### Mean nearest-neighbour distance and elastic constant C11 calculated for crystals of space group P6_3/mmc

For 6 crystals of space group P6_3/mmc, the mean nearest-neighbour distance and elastic constant C11 were calculated with PET-MAD-S 1.6 using UPET and are given below.

| crystal | mean nearest-neighbour distance (Å) | C11 (GPa) |
|---|---|---|
| MgCuSb | 2.715 | 136.09 |
| Ti3SiGe2 | 2.565 | 141.30 |
| CuAgSi | 2.549 | 169.14 |
| K2AgAs | 3.071 | 50.14 |
| TiNb2AlC2 | 2.280 | 366.10 |
| GaHgO2 | 2.084 | 240.33 |

As a tendency, the mean nearest-neighbour distance is smaller for the crystals with a higher elastic constant C11. TiNb2AlC2 does not follow this tendency: its elastic constant C11 is higher than that of GaHgO2 (366.10 GPa compared with 240.33 GPa), yet its mean nearest-neighbour distance is larger (2.280 Å compared with 2.084 Å).